Computed bulk modulus, shear modulus, Poisson's ratio and mean nearest-neighbour distance for a set of crystals with the cubic perovskite structure

The table below lists the bulk modulus, shear modulus, Poisson's ratio and mean nearest-neighbour distance of 9 crystals with the cubic perovskite structure, all calculated with SCAN in VASP.

```
crystal  bulk modulus (GPa)  shear modulus (GPa)  Poisson's ratio  mean nearest-neighbour distance (Å)
CsPbCl3               27.02                11.10             0.32                                3.050
CsCaCl3               29.34                16.66             0.26                                2.916
CsHgCl3               35.19                12.34             0.34                                2.875
CsCuCl3               42.83                23.85             0.27                                2.662
SrZrO3               168.43                97.90             0.26                                2.244
ZrSnO3               172.09                79.83             0.30                                2.242
PbZrO3               174.27                85.65             0.29                                2.249
MgTiO3               204.56                99.89             0.29                                2.063
PbTiO3               206.49               112.32             0.27                                2.129
```

The bulk modulus and the mean nearest-neighbour distance broadly move in opposite directions. Where the bulk modulus is higher, the mean nearest-neighbour distance is usually smaller. A counterexample is provided by PbZrO3, whose bulk modulus of 174.27 GPa is higher than the 168.43 GPa of SrZrO3, while its mean nearest-neighbour distance of 2.249 Å is larger than that of SrZrO3, which is 2.244 Å. At 3.050 Å, the mean nearest-neighbour distance of CsPbCl3 is largest among these crystals, and at 2.063 Å, that of MgTiO3 is smallest.